Crystals that contain nickel compared by net spin moments per atom

This table gives the net spin moments per atom of 11 crystals that contain nickel. The figures were calculated, using PBE within CP2K 2026.2. The geometries used here come from an earlier relaxation with PBEsol. The mean atomic mass in the table is not a calculated result. It follows directly from the chemical formula.

```
crystal               mean atomic mass (u)  net moment per atom (μB)
Fe14CoNi (Cmmm)                       56.2                      2.27
Fe2Ni2CuPt3 (Pmmm)                   109.7                      1.09
NiWO4 (P2/c)                          51.1                      0.33
NiCu (P4/mmm)                         61.1                      0.26
NiN2O6 (Pa-3)                         20.3                      0.22
Ca2NiWO6 (Fm-3m)                      41.9                      0.20
Al4Co3Ni (Im-3m)                      42.9                      0.12
CoNiSi2 (Pmm2)                        43.4                      0.09
Zr2Ni3Pb2O8 (I4/mmm)                  60.1                      0.08
NiPt3 (C2/c)                         161.0                      0.00
NiF2 (rutile)                         32.2                      0.00
```

The mean atomic mass and the net spin moment per atom show no obvious connection across these crystals.